The volume per atom, formation energy and density of 10 crystals of four elements are given below. These values come from calculations with MACE-MPA-0 in MACE. The calculations do not produce the mean atomic mass. That value is fixed by the composition of each crystal.

| crystal | structure | volume per atom (Å³) | formation energy (eV/atom) | density (g/cm³) | mean atomic mass (u) |
|---|---|---|---|---|---|
| Na2BeSiO4 | Pc | 11.12 | −2.5920 | 2.745 | 18.4 |
| ScAlInN3 | Cm | 13.57 | −1.0004 | 4.665 | 38.1 |
| LaScAl2O6 | Imm2 | 10.54 | −3.3709 | 5.257 | 33.4 |
| MgZn2HgTe4 | P-4m2 | 32.75 | −0.5039 | 5.489 | 108.3 |
| HfTi3Ni4Si4 | P-43m | 14.83 | −0.7237 | 6.246 | 55.8 |
| GePbB2C | Ima2 | 15.93 | 0.4802 | 6.537 | 62.7 |
| Ba3ZrRu2O9 | P4/mmm | 14.14 | −2.3612 | 6.649 | 56.6 |
| InAg5AsO6 | P312 | 13.94 | −0.7589 | 7.559 | 63.5 |
| Ta3Nb4WC4 | P3m1 | 13.78 | −0.5114 | 11.514 | 95.5 |
| Co4CuPdPt2 | P2/m | 13.11 | 0.0427 | 12.598 | 99.5 |

The formation energy and the mean atomic mass go roughly hand in hand here. A higher formation energy generally comes with a higher mean atomic mass. GePbB2C and MgZn2HgTe4 run against this tendency. Although GePbB2C has the higher formation energy (0.4802 eV/atom, compared with −0.5039 eV/atom for MgZn2HgTe4), its mean atomic mass of 62.7 u is lower than the 108.3 u of MgZn2HgTe4. Consider only the 4 crystals that contain oxygen. Their mean formation energy comes to −2.2708 eV/atom. The remaining crystals give a mean of −0.3694 eV/atom. The highest formation energy in the table belongs to GePbB2C, at 0.4802 eV/atom. The lowest belongs to LaScAl2O6, at −3.3709 eV/atom. We should keep one limit in mind. The calculations say nothing about whether each crystal can be made. Some are purely theoretical.